Listed are 9 crystals of space group I4/mcm together with their quasiparticle mass enhancement, maximum lasting d-shell moment and Sommerfeld coefficient. The numbers come from calculations with PBEsol+DMFT, run in w2dynamics 1.1.5 on the bands of Quantum ESPRESSO 7.5. The crystal structures were relaxed beforehand with r2SCAN, a different method from the one used for the values here. The DMFT results are for the paramagnetic state at 600 K. The mean atomic mass in the table is taken from the formula, not from the calculations.

```
crystal	mean atomic mass (u)	mass enhancement	max. lasting moment of a d shell (μB)	Sommerfeld coefficient γ (mJ/(K²·mol of atoms))
Mn2B	40.2	1.464	0.34	2.465
Pd2B	74.5	1.043	0.01	0.892
CoSn2	98.8	1.357	0.18	1.560
Hf2Co	138.6	1.117	0.14	2.826
Al5Ni	32.3	1.030	0.02	0.478
Co2B	42.9	1.772	0.46	10.671
Cr2C	38.7	1.250	0.22	2.563
FeSn2	97.8	3.986	1.47	19.595
Ta2Co	140.3	1.075	0.08	1.956
```

There is a general tendency for a larger maximum lasting d-shell moment to go with a larger quasiparticle mass enhancement. Do not expect it to hold for every pair. A case that breaks the pattern is Al5Ni. Its maximum lasting d-shell moment of 0.02 μB is larger than the 0.01 μB of Pd2B, and yet its quasiparticle mass enhancement, at 1.030, is smaller than the 1.043 of Pd2B. At 1.47 μB, FeSn2 tops the table in maximum lasting d-shell moment, while Pd2B sits at the bottom with 0.01 μB.